## Calculated volume per atom and density for crystals that contain gallium

For 10 crystals that contain gallium, we calculated the volume per atom and density with PET-MAD-S 1.6, using UPET 0.3.1. The results are given below. No calculation enters the mean atomic mass, which is fixed by the chemical formula.

```
crystal           volume per atom (Å³)  density (g/cm³)  mean atomic mass (u)
Ga2S3 (R-3c)                      18.1             4.31                 47.13
Ga4P3N (R3m)                      17.9             4.47                 48.23
Al3GaSb4 (Amm2)                   29.4             4.50                 79.71
Y5GaN6 (P3m1)                     16.3             5.08                 49.86
Ga7P3N4 (R3m)                     14.9             5.09                 45.50
ScGa2InN4 (P3m1)                  13.2             5.60                 44.41
Y2GaIn3N6 (Cm)                    15.7             5.96                 56.34
GaInAsN (R3m)                     19.0             5.97                 68.37
NbGaC2 (P-3m1)                    12.9             6.01                 46.66
GaAg9Sn2 (P-3m1)                  18.4             9.61                106.50
```

The density spans from 4.31 g/cm³ for Ga2S3 to 9.61 g/cm³ for GaAg9Sn2. No systematic trend connects the density with the mean atomic mass in the table. Ga4P3N and Al3GaSb4 are close in density (4.47 g/cm³ versus 4.50 g/cm³) but differ clearly in mean atomic mass (48.23 u versus 79.71 u).